Overview of the calculated maximum atomic spin moment and band gap of crystals that contain manganese

The table reports maximum atomic spin moment and band gap for 13 crystals that contain manganese. These values were not measured but calculated, with HSEsol in VASP 6.6.1. The calculations were carried out on structures that had already been relaxed with r2SCAN. It should be kept in mind that the mean atomic mass follows from the formula and is not a calculated result.

| crystal | structure | mean atomic mass (u) | max. spin moment of an atom (μB) | band gap (eV) |
|---|---|---|---|---|
| SrMnSn | P4/nmm | 87.1 | 4.3 | 0.212 |
| BaMnSbF | P4/nmm | 83.3 | 4.3 | 1.611 |
| Mn2TeSe | P4/mmm | 79.1 | 4.5 | 1.305 |
| Mn4Hg2SeS5 | P3m1 | 71.7 | 4.5 | 1.009 |
| SrMnSbF | P4/nmm | 70.8 | 4.3 | 1.613 |
| Ba2MnTeO6 | Fm-3m | 55.3 | 4.6 | 1.780 |
| Mn3WO6 | R-3 | 44.5 | 4.6 | 2.338 |
| TiMnO3 | R3c | 30.2 | 4.5 | 3.047 |
| TiMnO3 | R-3 | 30.2 | 4.5 | 3.132 |
| MgMnO2 | C2/m | 27.8 | 4.5 | 3.500 |
| MnSO4 | Cmcm | 25.2 | 4.6 | 4.774 |
| Na2MnO3 | C2/m | 24.8 | 3.0 | 3.264 |
| MnH4Cl2O2 | C2/m | 18.0 | 4.6 | 4.891 |

An inverse relation between band gap and mean atomic mass is seen: the crystals with a larger band gap mostly show a lower mean atomic mass. The tendency does not hold for BaMnSbF and Mn4Hg2SeS5. With a band gap of 1.611 eV, BaMnSbF exceeds Mn4Hg2SeS5 (1.009 eV), but its mean atomic mass, 83.3 u, is higher than that of Mn4Hg2SeS5, 71.7 u. The 8 crystals that contain oxygen have a mean band gap of 3.341 eV, compared with 1.150 eV for the remaining crystals. Values of the band gap range from 0.212 eV for SrMnSn to 4.891 eV for MnH4Cl2O2.